The table below lists 8 crystals that contain copper with their Fermi velocity, elastic constant C44 and elastic constant C11, all of them calculated with PBEsol in VASP.

```
crystal   structure  mean Fermi velocity (×10⁵ m/s)  C44 (GPa)  C11 (GPa)
CuRu3        P4/mmm                           3.955     189.54      488.7
Cu2AgRh      P4/mmm                           4.549     106.87      303.7
TiGaCu2     Heusler                           5.088     100.62      174.5
CoNiCuSn      F-43m                           3.508      97.52      163.3
CuPd2Sn      P4/mmm                           6.798      66.29      214.3
Ga2CuIr     Heusler                           7.764      56.02      173.8
Al2CuAg         R3m                           9.065      50.64      151.4
Al3Cu         P-3m1                          10.058      41.43      139.7
```

Looking across the table, a higher elastic constant C44 tends to come with a lower Fermi velocity. The tendency does not hold for every pair. Cu2AgRh has the higher elastic constant C44 (106.87 GPa against 97.52 GPa for CoNiCuSn), yet its Fermi velocity of 4.549 ×10⁵ m/s is higher than that of CoNiCuSn, at 3.508 ×10⁵ m/s. Of all the crystals here, the Fermi velocity is highest for Al3Cu (10.058 ×10⁵ m/s) and lowest for CoNiCuSn (3.508 ×10⁵ m/s).